The table below lists the maximum shift of a host atom, outward shift of the neighbours and defect formation energy of 9 sulfur vacancies. All values were calculated with rVV10 in the unnamed code.

\begin{tabular}{lrrrrr}
\hline
crystal & crystal structure & defect & max. shift of a host atom (Å) & mean outward shift of neighbours (Å) & defect formation energy (eV) \\
\hline
MoSeS & Pnma & S vacancy, cell of 23 atoms & 0.051 & -0.03 & 3.262 \\
W4Te5S3 & P3m1 & S vacancy (site 2 of 3), cell of 47 atoms & 0.060 & -0.06 & 3.770 \\
Pt5Se8S2 & Cm & S vacancy (site 1 of 2), cell of 29 atoms & 0.094 & 0.01 & 1.830 \\
ReMo3TeS7 & P3m1 & S vacancy (site 6 of 7), cell of 35 atoms & 0.096 & 0.01 & 3.006 \\
Mn2Ga2S5 & P-3m1 & S vacancy (6-fold site), cell of 35 atoms & 0.124 & 0.04 & 2.952 \\
SiSnS4 & P-4m2 & S vacancy (next to 2 Sn), cell of 23 atoms & 0.242 & -0.24 & 0.882 \\
Zr3TiSe3S5 & P3m1 & S vacancy (site 2 of 5), cell of 35 atoms & 0.345 & 0.32 & 3.539 \\
ZrHf3S8 & P-3m1 & S vacancy (site 3 of 4), cell of 35 atoms & 0.346 & 0.32 & 4.088 \\
Ti2Sn3Se4S6 & P3m1 & S vacancy (site 2 of 6), cell of 44 atoms & 0.419 & 0.40 & 1.997 \\
\hline
\end{tabular}

As a rough rule in this set, the larger the maximum shift of a host atom, the larger the outward shift of the neighbours, with some pairs breaking the pattern. The S vacancy in SiSnS4 runs against this trend. Its maximum shift of a host atom is larger than that of the S vacancy in Pt5Se8S2 (0.242 Å against 0.094 Å), yet its outward shift of the neighbours is smaller (-0.24 Å against 0.01 Å). For the defect energies, the defects are neutral and the reference for exchanged atoms is the pure elements.